The table lists the mean nearest-neighbour distance and band gap of 10 crystals that contain sulfur, all calculated with r2SCAN in VASP.

| crystal | mean nearest-neighbour distance (Å) | band gap (eV) |
|---|---|---|
| LaSCl (P4/nmm) | 2.8277 | 3.20 |
| Ge6SeS5 (P2/m) | 2.7013 | 0.00 |
| CdS (R3m) | 2.5473 | 1.56 |
| MoTeS (R3m) | 2.5268 | 0.73 |
| HfSnS4 (Pmma) | 2.4892 | 0.61 |
| BaLaNi2S6 (Fm-3m) | 2.4868 | 0.00 |
| TiSnS4 (Imma) | 2.4725 | 0.29 |
| Mg2ScCuS4 (Pmm2) | 2.3813 | 0.77 |
| Al4SeS3 (Pm) | 2.3149 | 2.03 |
| Sr2CuSO2 (Immm) | 2.1907 | 0.00 |

Knowing the band gap of a crystal here tells little about its mean nearest-neighbour distance.